## Calculated change in volume per atom, density of states near the Fermi level and distance to the site's neighbours for iron-doped crystals

For 10 iron-doped crystals we calculated change in volume per atom, density of states near the Fermi level and distance to the site's neighbours with r2SCAN+rVV10, using the unnamed code, and collected the results in the table.

| crystal | crystal structure | defect | change in volume (%) | DOS within 0.4 eV of the Fermi level (states/eV per atom) | mean distance to neighbours (Å) |
|---|---|---|---|---|---|
| VO2 | Pnma | Fe-doped, cell of 24 atoms | 1.282 | 0.450 | 1.9788 |
| SnO | P4/nmm | Fe-doped, cell of 32 atoms | -0.359 | 0.028 | 1.9886 |
| Ru2B3 | P6_3/mmc | Fe-doped, cell of 40 atoms | -0.983 | 0.211 | 2.1136 |
| ZrNi2Si2 | I4/mmm | Fe-doped, cell of 25 atoms | -0.126 | 0.562 | 2.2444 |
| Cr23C6 | Fm-3m | Fe-doped, cell of 29 atoms | -0.375 | 0.750 | 2.4683 |
| MnNi | CsCl type | Fe-doped, cell of 32 atoms | -0.363 | 0.580 | 2.4802 |
| Al3Ni2 | P-3m1 | Fe-doped, cell of 45 atoms | 0.074 | 0.323 | 2.5061 |
| Mn3Al10 | P6_3/mmc | Fe-doped, cell of 26 atoms | -0.460 | 0.371 | 2.6079 |
| MnAl12 | Im-3 | Fe-doped, cell of 52 atoms | -0.140 | 0.273 | 2.6417 |
| Sb | R-3m | Fe-doped, cell of 32 atoms | -3.413 | 0.311 | 2.6883 |

For the density of states near the Fermi level, the two ends of the table are Fe-doped SnO at 0.028 states/eV per atom and Fe-doped Cr23C6 at 0.750 states/eV per atom. Sorting the crystals by density of states near the Fermi level leaves the changes in volume per atom without a clear trend.